Listed below are the density, volume per atom and net spin moment per atom of 13 crystals of four elements. All values were calculated with r2SCAN+rVV10 using the unnamed code.

```
crystal,density (g/cm³),volume per atom (Å³),net moment per atom (μB)
ScRu2BiO6 (R3),7.80,11.8,0.20
ScFe2BiO6 (R3),6.57,11.7,1.00
Ti2VWO8 (Cmmm),5.99,10.6,0.25
Cr2SiGeTe6 (R3),5.73,28.1,0.60
Cr2SiGeSe6 (R3),5.06,22.3,0.60
Cs2NaCoF6 (R-3m),4.65,16.5,0.40
FeCuC2O6 (R-3),4.28,9.3,0.50
Cr3AlCd2S8 (R-3m),4.10,19.2,0.64
CrAl3Cd2S8 (R-3m),3.78,19.3,0.21
Li12Mn4SO11 (Amm2),2.89,10.5,0.57
Na2Li4MnCl8 (I4/mmm),2.33,19.6,0.33
KLiMnCl6 (P312),2.29,25.3,0.33
KNaMnCl6 (P312),2.25,27.1,0.33
```

The net spin moment per atom ranges from 0.20 μB for ScRu2BiO6 to 1.00 μB for ScFe2BiO6. No clear relation between the density and the net spin moment per atom is seen in this table.